### Crystals that contain tungsten: Debye temperature, Poisson's ratio and mean nearest-neighbour distance

Calculated with SevenNet-l3i5 in SevenNet, the Debye temperature, Poisson's ratio and mean nearest-neighbour distance of 10 crystals that contain tungsten are collected in the table below. The column of mean atomic mass needs no calculation, since it follows from the formula.

```json
[
  {"crystal": "CoPt2W2Si4", "structure": "P3m1", "elastic Debye temperature (K)": 203, "Poisson's ratio": 0.4341, "mean nearest-neighbour distance (Å)": 2.43, "mean atomic mass (u)": 103.2},
  {"crystal": "NiPt4WMoSi5", "structure": "Pm", "elastic Debye temperature (K)": 273, "Poisson's ratio": 0.3857, "mean nearest-neighbour distance (Å)": 2.43, "mean atomic mass (u)": 104.9},
  {"crystal": "AlW3MoS8", "structure": "R3m", "elastic Debye temperature (K)": 265, "Poisson's ratio": 0.3572, "mean nearest-neighbour distance (Å)": 2.34, "mean atomic mass (u)": 71.6},
  {"crystal": "FeNiW6", "structure": "Pm-3", "elastic Debye temperature (K)": 309, "Poisson's ratio": 0.3311, "mean nearest-neighbour distance (Å)": 2.54, "mean atomic mass (u)": 152.2},
  {"crystal": "W6P5N", "structure": "P-62m", "elastic Debye temperature (K)": 381, "Poisson's ratio": 0.3214, "mean nearest-neighbour distance (Å)": 2.35, "mean atomic mass (u)": 106.0},
  {"crystal": "W3Si4Ge2", "structure": "Fmm2", "elastic Debye temperature (K)": 416, "Poisson's ratio": 0.3105, "mean nearest-neighbour distance (Å)": 2.65, "mean atomic mass (u)": 89.9},
  {"crystal": "W3Ge2SnO15", "structure": "Cm", "elastic Debye temperature (K)": 448, "Poisson's ratio": 0.3100, "mean nearest-neighbour distance (Å)": 1.89, "mean atomic mass (u)": 50.3},
  {"crystal": "Mg6WTeO12", "structure": "R-3", "elastic Debye temperature (K)": 518, "Poisson's ratio": 0.2954, "mean nearest-neighbour distance (Å)": 1.97, "mean atomic mass (u)": 32.5},
  {"crystal": "ZrAlWC", "structure": "P-3m1", "elastic Debye temperature (K)": 336, "Poisson's ratio": 0.2818, "mean nearest-neighbour distance (Å)": 2.35, "mean atomic mass (u)": 78.5},
  {"crystal": "W2MoO9", "structure": "Cmmm", "elastic Debye temperature (K)": 564, "Poisson's ratio": 0.2414, "mean nearest-neighbour distance (Å)": 1.93, "mean atomic mass (u)": 50.6}
]
```

The Poisson's ratio and the Debye temperature tend to move in opposite directions: crystals with a higher Poisson's ratio mostly show a lower Debye temperature. The tendency does not hold for W3Si4Ge2 and ZrAlWC. Of the two, W3Si4Ge2 has the higher Poisson's ratio (0.3105 against 0.2818), while its Debye temperature is higher: 416 K against 336 K.